### Mean nearest-neighbour distance, Young's modulus and Poisson's ratio of crystals of space group C2/m

Calculations with PET-MAD-S 1.6 in UPET gave the mean nearest-neighbour distance, Young's modulus and Poisson's ratio of 13 crystals of space group C2/m, which are listed in the table.

\begin{tabular}{lrrr}
\hline
crystal & mean nearest-neighbour distance (Å) & Young's modulus (GPa) & Poisson's ratio \\
\hline
Hf2TiNbC4 & 2.2367 & 429.3 & 0.204 \\
HfMo2N3 & 2.1840 & 418.2 & 0.247 \\
WMo5N6 & 2.1684 & 415.8 & 0.267 \\
ScAl4InN6 & 2.0296 & 400.1 & 0.218 \\
W6Mo & 2.7406 & 308.3 & 0.275 \\
YSc4AlIn2N8 & 2.2292 & 300.8 & 0.243 \\
Ti2WSi6 & 2.6132 & 261.0 & 0.195 \\
TiAl6W & 2.6794 & 231.7 & 0.197 \\
Ta2I & 2.7494 & 148.3 & 0.280 \\
Si3Ge & 2.3676 & 129.5 & 0.239 \\
CaMg2AsN & 2.2468 & 99.3 & 0.190 \\
Ge4Sn3Te7 & 2.9904 & 66.0 & 0.222 \\
Pb8Te7Se & 3.2267 & 51.7 & 0.280 \\
\hline
\end{tabular}

In most pairs of crystals, the one with the larger mean nearest-neighbour distance had the lower Young's modulus. An example that did not follow was W6Mo against CaMg2AsN. The mean nearest-neighbour distance was 2.7406 Å for W6Mo and 2.2468 Å for CaMg2AsN, yet the Young's modulus of W6Mo (308.3 GPa) was higher than that of CaMg2AsN (99.3 GPa). Another exception was found for Hf2TiNbC4, which had a larger mean nearest-neighbour distance than ScAl4InN6 (2.2367 Å and 2.0296 Å) but a Young's modulus that was higher (429.3 GPa and 400.1 GPa). Pb8Te7Se came out with the largest mean nearest-neighbour distance (3.2267 Å), while ScAl4InN6 had the smallest (2.0296 Å). Although W6Mo and Ta2I were close in mean nearest-neighbour distance, at 2.7406 Å and 2.7494 Å, their Young's moduli of 308.3 GPa and 148.3 GPa were clearly apart.